Point defects in crystals that contain sulfur: maximum gap near the Fermi level, outward shift of the neighbours and maximum shift of a host atom

Listed: maximum gap near the Fermi level, outward shift of the neighbours and maximum shift of a host atom of 13 point defects in crystals that contain sulfur. All values were calculated with LDA in CP2K.

| crystal | crystal structure | defect | max. gap near the Fermi level (eV) | mean outward shift of neighbours (Å) | max. shift of a host atom (Å) |
|---|---|---|---|---|---|
| Ga2SeS | P6_3mc | Se-on-Ga antisite (next to 1 Ga and 3 Se), −1.5% biaxial strain in the (0001) plane, cell of 32 atoms | 0.508 | 0.24 | 1.2 |
| TiSnSe2S2 | P3m1 | Ti vacancy, cell of 23 atoms | 0.554 | 0.19 | 1.2 |
| MoSeS | P-6m2 | Se-on-Mo antisite (next to 6 S), +0.8% biaxial strain in the (0001) plane, cell of 24 atoms | 0.297 | 0.09 | 0.1 |
| Sn4SeS7 | Cm | S vacancy (site 3 of 7), cell of 23 atoms | 0.312 | 0.01 | 0.6 |
| Al8Te4SeS3 | – | Se-on-Te antisite (site 1 of 2), sheet, cell of 32 atoms | 1.257 | −0.06 | 0.1 |
| ZnS | R3m | Zn vacancy (site 5 of 5), cell of 39 atoms | 2.055 | −0.09 | 0.2 |
| Hg2SO4 | P2/c | Hg vacancy, cell of 27 atoms | 1.666 | −0.09 | 0.5 |
| SnSeS | R3m | S-on-Sn antisite (site 1 of 2), cell of 24 atoms | 0.295 | −0.09 | 0.1 |
| Mo2TeSe2S | P3m1 | Mo-on-Se antisite (site 1 of 2), cell of 24 atoms | 0.220 | −0.14 | 0.1 |
| MgZn2S3 | P3m1 | S vacancy (next to 4 Zn), cell of 23 atoms | 1.507 | −0.21 | 0.6 |
| Ge2SeS | – | S vacancy, sheet, cell of 31 atoms | 0.549 | −0.32 | 0.4 |
| ZnCd2SeS2 | I-4m2 | Cd vacancy, cell of 29 atoms | 0.579 | −0.44 | 0.8 |
| Al4Te2SeS | P3m1 | Al vacancy (site 1 of 4), cell of 31 atoms | 0.611 | −0.54 | 1.0 |

A clear difference in the maximum shift of a host atom (1.2 Å against 0.4 Å) is found between the Ti vacancy in TiSnSe2S2 and the S vacancy in Ge2SeS, despite almost equal maximum gaps near the Fermi level (0.554 eV against 0.549 eV). The maximum gap near the Fermi level is of no clear help in judging the maximum shift of a host atom for these crystals.